### Computed density, Debye temperature and elastic constant C11 for a set of crystals of the CsCl type

Listed in this table are 8 crystals of the CsCl type, together with their density, Debye temperature and elastic constant C11. All values were calculated with EAM using LAMMPS 22 Jul 2025.

```
crystal  density (g/cm³)  elastic Debye temperature (K)  C11 (GPa)
WMo               14.611                            405      488.1
TaW               18.058                            311      352.4
TaMo              13.747                            328      312.4
TiMo               7.292                            448      265.4
AlCo               6.521                            600      261.7
FeCo               8.379                            425      221.9
AlNi               6.264                            487      198.4
TiNi               6.252                            363      145.8
```

The elastic constant C11 generally increases with the density. Where the density is higher, the elastic constant C11 is for the most part higher too. The tendency does not hold for TaW and WMo. With a density of 18.058 g/cm³, TaW lies above WMo at 14.611 g/cm³, yet the elastic constant C11 of TaW is lower, with 352.4 GPa against 488.1 GPa. The density ranges from 6.252 g/cm³ for TiNi to 18.058 g/cm³ for TaW.